### Crystals of four elements: minimum direct gaps

The minimum direct gaps below were calculated for 18 crystals of four elements with r2SCAN+rVV10, using VASP 6.6.1. The structures were relaxed beforehand with r2SCAN, a different method. The mean atomic mass follows from the formula alone and was not calculated.

```
crystal,structure,minimum direct gap (eV),mean atomic mass (u)
Mg2ScNbO6,P4/mmm,2.3,28.25
ZnAlGaO4,Imma,3.9,32.30
InCuSi2O6,R3,0.8,33.05
Sc3GaInN5,R3m,2.1,38.94
Ca3ZrSn2O9,Cmmm,3.8,39.52
HfTiGeO6,Imm2,1.1,43.89
ZrSiSn2O6,Amm2,2.3,45.27
KLaZr2O6,I-42m,4.2,45.64
ZnSiAsP,I2_12_12_1,1.5,49.84
AlGa2AsP2,Imm2,2.1,50.55
AlGaIn2S6,P1,2.0,51.87
NaLiSn4Cl10,I422,3.2,53.70
KAlTeS,Pmm2,0.7,56.44
Ba2Na2CS,P-6m2,0.6,60.79
KHf2BiO6,Amm2,4.4,70.11
ZrSnPb2O6,Fm-3m,3.0,72.03
Zr2HfPb3O9,P3m1,3.5,75.10
Ge2BiSbTe5,Cm,0.3,123.78
```

In this table, mean atomic mass and minimum direct gap show no clear relation. With 38.94 u and 39.52 u, Sc3GaInN5 and Ca3ZrSn2O9 are close in mean atomic mass, while their minimum direct gap is clearly apart (2.1 eV and 3.8 eV). The 3 crystals that contain sulfur have a mean minimum direct gap of 1.1 eV, the others one of 2.6 eV. KHf2BiO6 tops the table in minimum direct gap with 4.4 eV, while Ge2BiSbTe5 is at the bottom with 0.3 eV.